# Computed density of states near the Fermi level and work function of films that contain sulfur

For 17 films that contain sulfur we computed the density of states near the Fermi level and work function at the PBEsol level in VASP. The results are given in the following table.

```
crystal,crystal structure,film,DOS within 0.2 eV of the Fermi level (states/eV per atom),work function (eV)
V5S2O8(100),–,"11 Å, S at the surface",0.49,5.79
TiVS2(010),Pmc2_1,5.8 Å,0.89,3.01
Ru2SO3(100),–,"9 Å, S at the surface",0.68,5.45
LiNiSO(11-20),P3m1,4.5 Å,0.67,5.09
Cr3S4(001),C2/m,5.2 Å,0.70,5.40
BaTaS3(10-10),P6_3/mmc,17.6 Å,0.30,3.08
Mn2ZnS3(001),Immm,10.7 Å,0.49,4.33
ThS(110),rock salt,10.0 Å,0.93,3.05
YMnS2(001),–,"11 Å, Mn at the surface",0.42,4.32
CuS2(001),Pa-3,8.6 Å,0.57,5.19
MnS(001),rock salt,12.4 Å,0.61,4.04
VS2(100),rutile,17.0 Å,0.82,5.75
V2SeS(100),Pmmn,4.8 Å,0.76,4.25
NaSnS2(11-20),R-3m,3.8 Å,0.66,4.34
YScS2(001),–,"11 Å, Sc at the surface",0.67,2.97
Pd4S(100),P-42_1c,5.1 Å,1.04,5.13
Zr4S3N(10-10),–,"12 Å, N at the surface",0.50,2.96
```

Comparing the density of states near the Fermi level with the work function across the table shows no clear pattern. Among the 3 crystals that contain manganese, the mean density of states near the Fermi level comes to 0.51 states/eV per atom. The other crystals reach a mean of 0.69 states/eV per atom.